Crystals that contain caesium: minimum optical phonon frequency and density

For 15 crystals that contain caesium I calculated the minimum optical phonon frequency and density with rev-vdW-DF2, using CP2K, and collected the results in the table below.

| crystal | min. optical phonon at Γ (cm⁻¹) | density (g/cm³) |
|---|---|---|
| CsGeCl3 (cubic perovskite) | -96.45 | 3.5 |
| CsGeI3 (cubic perovskite) | -71.54 | 4.6 |
| Cs2GeSnBr2Cl4 (I4/mmm) | -70.82 | 3.7 |
| CsGeBr3 (cubic perovskite) | -70.54 | 4.3 |
| Cs2BaSnBr2Cl4 (I4/mmm) | -58.08 | 3.3 |
| CsRbYTlCl6 (F-43m) | -57.15 | 3.3 |
| CsRbTlBiCl6 (F-43m) | -54.00 | 3.8 |
| CsRbTlSbCl6 (F-43m) | -52.17 | 3.5 |
| Cs2CdSnBr2Cl4 (I4/mmm) | -37.55 | 3.9 |
| Cs2Ca2BrCl5 (Cmmm) | 13.92 | 3.1 |
| CsSr4 (R-3m) | 17.72 | 2.7 |
| Cs3RbI4 (Im-3m) | 26.47 | 4.4 |
| CsRbPdIBr5 (Imm2) | 28.02 | 4.6 |
| Cs3RbCl4 (Im-3m) | 32.83 | 3.9 |
| Cs3RbBr4 (Im-3m) | 35.08 | 4.3 |

Sorting by minimum optical phonon frequency doesn't put the density values in any recognisable order for this table. Among the 3 crystals that contain iodine, the mean density is 4.5 g/cm³. The remaining crystals give 3.6 g/cm³. Take Cs3RbCl4 3.9 g/cm³, Cs3RbBr4 4.3 g/cm³, Cs3RbI4 4.4 g/cm³. Only one element changes, moving down the periodic table, and the density goes up at each step. In the phonon table, a negative frequency is how an imaginary frequency is reported. An imaginary mode tells you that the structure is not stable in this form.